# The density of states near the Fermi level and formation energy of crystals that contain gold

We calculated the density of states near the Fermi level and formation energy of 9 crystals that contain gold with r2SCAN in VASP, and the results are listed below.

```
crystal,structure,DOS within 0.2 eV of the Fermi level (states/eV per atom),formation energy (eV/atom)
LaAlAu,P6_3/mmc,0.916,-0.770
Ni2AuBi,F-43m,0.810,0.399
Be4InAu3,R3,0.212,0.013
Ga2Au2C3,R3m,0.378,1.055
AuPd3,Cmmm,1.418,-0.041
MgAu3,Cu3Au type,0.305,-0.397
AgAu3,Pmmn,0.313,-0.047
MgAuP,P4/nmm,0.069,-0.263
Zr4AgAu,P4/mmm,0.484,-0.288
```

Sorting by density of states near the Fermi level leaves the formation energy scattered without a clear pattern.